The table lists the maximum shift of a host atom and maximum gap near the Fermi level of 10 point defects in crystals that contain aluminium, calculated with PBE in VASP 6.6.1.

```
crystal     crystal structure                                                               defect  max. shift of a host atom (Å)  max. gap near the Fermi level (eV)
Al3NO3                   R-3m                                          O vacancy, cell of 27 atoms                           0.13                                 2.2
AlIn4As5                   Cm                           As vacancy (site 3 of 5), cell of 29 atoms                           0.51                                 0.4
ScAlGa2N4                P3m1                    Al-on-Ga antisite (site 1 of 2), cell of 32 atoms                           0.06                                 2.5
Al4AsP3                  Amm2  As vacancy, −1% biaxial strain in the (001) plane, cell of 31 atoms                           0.47                                 0.8
GaAlN2                   P3m1                    Al-on-Ga antisite (site 2 of 3), cell of 48 atoms                           0.06                                 2.5
Al3Ga2InN6               P3m1                    Ga-on-Al antisite (site 1 of 3), cell of 36 atoms                           0.06                                 1.2
Al2GaSb2As                 Pm                    Ga-on-Al antisite (site 2 of 4), cell of 24 atoms                           0.01                                 0.3
ScAl7N8                    Pm                    Sc-on-Al antisite (site 4 of 7), cell of 32 atoms                           0.14                                 3.9
YSc3AlN5                  R3m                            N vacancy (site 3 of 5), cell of 29 atoms                           0.14                                 0.5
Al2SbAs                    Cm                    As-on-Sb antisite (site 3 of 3), cell of 24 atoms                           0.13                                 0.7
```

No crystal in the table exceeds the Sc-on-Al antisite in ScAl7N8 in maximum gap near the Fermi level (3.9 eV), and none falls below the Ga-on-Al antisite in Al2GaSb2As (0.3 eV). No clear relation between maximum shift of a host atom and maximum gap near the Fermi level appears in this table. Within the table, the 6 crystals that contain nitrogen show a mean maximum gap near the Fermi level of 2.1 eV, compared with 0.6 eV for those that do not.